## Worked example: density of states near the Fermi level and formation energy of crystals of space group C2/m that contain palladium

For 11 crystals of space group C2/m that contain palladium, the density of states near the Fermi level and formation energy are given in the following table. The values were obtained from calculations with PBE in CP2K 2026.2. Unlike the other values, the mean atomic mass is not a calculated result. It is taken from the formula.

| crystal | DOS within 0.2 eV of the Fermi level (states/eV per atom) | mean atomic mass (u) | formation energy (eV/atom) |
|---|---|---|---|
| Cu2Pd5 | 1.286 | 94 | -0.05 |
| Co2PdPtO4 | 0.212 | 60 | -0.83 |
| CaHfPd4P4 | 0.303 | 77 | -0.72 |
| Cu2PdPt | 0.475 | 107 | -0.13 |
| Au3Pd | 0.355 | 174 | -0.07 |
| PdTeSe | 0.454 | 104 | -0.33 |
| Fe2PdPt | 0.901 | 103 | -0.09 |
| CaZrPd4P4 | 0.343 | 68 | -0.75 |
| CaTaPd4P4 | 0.255 | 77 | -0.53 |
| Pd4SiGe | 0.507 | 88 | -0.48 |
| AgAu3Pd4 | 0.623 | 141 | -0.07 |

Of all crystals in the table, Cu2Pd5 has the highest formation energy, -0.05 eV/atom, while Co2PdPtO4 has the lowest formation energy, -0.83 eV/atom. In general, the formation energy tends to be higher where the mean atomic mass is higher. This is a tendency, not a strict rule. The trend does not hold everywhere. Compared with Cu2Pd5, Cu2PdPt has a higher mean atomic mass (107 u against 94 u), but its formation energy is lower (-0.13 eV/atom against -0.05 eV/atom). For the 3 crystals that contain calcium, the formation energy averages -0.67 eV/atom. The remaining crystals average -0.26 eV/atom.